## Calculated minimum optical phonon frequency, maximum zone-centre phonon frequency without LO shift and mean nearest-neighbour distance: crystals of three elements

8 crystals of three elements, minimum optical phonon frequency, maximum zone-centre phonon frequency without LO shift and mean nearest-neighbour distance. All values calculated with r2SCAN in VASP 6.6.1.

```
crystal          structure  min. optical phonon at Γ (cm⁻¹)  max. phonon at Γ, no LO shift (cm⁻¹)  mean nearest-neighbour distance (Å)
NiAu2Sn             P4/mmm                            13.16                                 154.7                                 2.83
TlAgS                 Pnma                            24.75                                 265.9                                 2.72
AlInBi2                R3m                            28.93                                 280.7                                 2.81
SiSb2O7             P6_3/m                            45.65                                1023.9                                 1.81
AlGa2As3              P3m1                            57.63                                 370.8                                 2.45
NbPtRu2            Heusler                            98.37                                 147.4                                 2.70
KNiF3     cubic perovskite                           139.64                                 444.3                                 2.17
HfPdSn        half-Heusler                           151.10                                 190.7                                 2.74
```

In most cases, the larger the mean nearest-neighbour distance, the lower the maximum zone-centre phonon frequency without LO shift. The tendency does not hold for AlInBi2 and NbPtRu2. Although the mean nearest-neighbour distance of AlInBi2 (2.81 Å) is larger than that of NbPtRu2 (2.70 Å), its maximum zone-centre phonon frequency without LO shift (280.7 cm⁻¹) is higher than that of NbPtRu2 (147.4 cm⁻¹). The largest mean nearest-neighbour distance belongs to NiAu2Sn, at 2.83 Å. The smallest belongs to SiSb2O7, at 1.81 Å.